Using GPAW and PBEsol, we obtained the density and density of states near the Fermi level of 15 crystals of three elements, listed in the table that follows.

| crystal | structure | density (g/cm³) | DOS within 0.2 eV of the Fermi level (states/eV per atom) |
|---|---|---|---|
| Nb6AlPb | Pm-3 | 9.2 | 1.4 |
| CoCu2Sn | P-6m2 | 8.2 | 1.3 |
| Mn2FePt | F-43m | 11.9 | 1.2 |
| V2SiGe | Pmc2_1 | 6.2 | 1.1 |
| ScCu2Pd | P4/mmm | 8.0 | 0.8 |
| SrNiO2 | P4/mmm | 5.9 | 0.7 |
| MgCoO2 | P4/mmm | 5.0 | 0.7 |
| Cr3Si4As2 | C222 | 6.1 | 0.6 |
| Sc2SiGe | Amm2 | 4.4 | 0.5 |
| SbSe2F | Amm2 | 3.7 | 0.5 |
| LiAuSn2 | P-3m1 | 8.3 | 0.4 |
| TaZnO3 | cubic perovskite | 7.9 | 0.3 |
| CdAu3Pb | P3m1 | 14.0 | 0.3 |
| CoPtSi2 | Pmn2_1 | 9.7 | 0.2 |
| Zr3HfC4 | Pm-3m | 8.3 | 0.1 |

The density of states near the Fermi level and the density do not appear to be related in any systematic way here. Looking at the density, the largest value belongs to CdAu3Pb (14.0 g/cm³) and the smallest to SbSe2F (3.7 g/cm³).